## Calculated electron affinity, ionisation energy and band gap of films that contain oxygen

The electron affinity, ionisation energy and band gap of 10 films that contain oxygen were obtained from HSE06@PBE calculations run in GPAW, and the results are tabulated here. The calculations used structures previously relaxed with PBE.

| crystal | crystal structure | film | electron affinity (eV) | ionisation energy (eV) | band gap (eV) |
|---|---|---|---|---|---|
| ZrHfO4(100) | I-4m2 | 8.1 Å | 2.1 | 8.0 | 5.9 |
| Y2Si2O7(110) | – | 11 Å, O at the surface | 1.8 | 7.6 | 5.9 |
| MgO(001) | rock salt | 17.0 Å | 1.4 | 6.5 | 5.1 |
| Al2O3(11-20) | R-3c | 9.6 Å | 3.3 | 8.3 | 5.0 |
| Ga2O3(10-11) | R-3c | 6.3 Å | 4.9 | 8.9 | 4.0 |
| HfSnO4(010) | Cmmm | 13.8 Å | 5.2 | 8.7 | 3.5 |
| In2Ge2O7(110) | C2/m | 5.3 Å | 5.6 | 8.8 | 3.2 |
| MgZn2CdO4(010) | Cm | 6.8 Å | 4.3 | 7.2 | 3.0 |
| SnO2(100) | rutile | 12.0 Å | 6.6 | 9.4 | 2.8 |
| SrSnO3(001) | Pnma | 8.7 Å | 4.6 | 7.2 | 2.6 |

Crystals with a larger band gap mostly had a smaller electron affinity. One counterexample was In2Ge2O7(110), whose band gap of 3.2 eV was larger than that of SrSnO3(001), at 2.6 eV. Its electron affinity, 5.6 eV, was nevertheless larger than the 4.6 eV found for SrSnO3(001).